Densities of states near the Fermi level for crystals with the Heusler structure

The data cover 14 crystals with the Heusler structure. Their densities of states near the Fermi level were computed in VASP at the r2SCAN+SOC level. Before these calculations, all structures were relaxed with r2SCAN. The mean atomic mass is not a result of the calculations. It follows from the formula.

| crystal | DOS within 0.2 eV of the Fermi level (states/eV per atom) | mean atomic mass (u) |
|---|---|---|
| MnCo2Pb | 0.661 | 95.0 |
| AlCu2Pt | 0.307 | 87.3 |
| V2FeW | 0.397 | 85.4 |
| MnCo2Sn | 0.454 | 72.9 |
| InFeCo2 | 0.631 | 72.1 |
| MnAlRu2 | 0.391 | 71.0 |
| AlCu2Ru | 0.585 | 63.8 |
| V2FeMo | 0.396 | 63.4 |
| ZrAlCu2 | 0.292 | 61.3 |
| GaFeCo2 | 0.410 | 60.9 |
| ZnFeCo2 | 0.844 | 59.8 |
| MnAlCu2 | 0.312 | 52.3 |
| MnAlNi2 | 0.633 | 49.8 |
| MnAlFe2 | 0.932 | 48.4 |

MnAlFe2 has the highest density of states near the Fermi level, with 0.932 states/eV per atom. ZrAlCu2 has the lowest, with 0.292 states/eV per atom. The mean atomic mass varies without a clear pattern when the crystals are compared by density of states near the Fermi level. A mean density of states near the Fermi level of 0.374 states/eV per atom holds for the 4 crystals that contain copper. The remaining crystals give a mean of 0.575 states/eV per atom.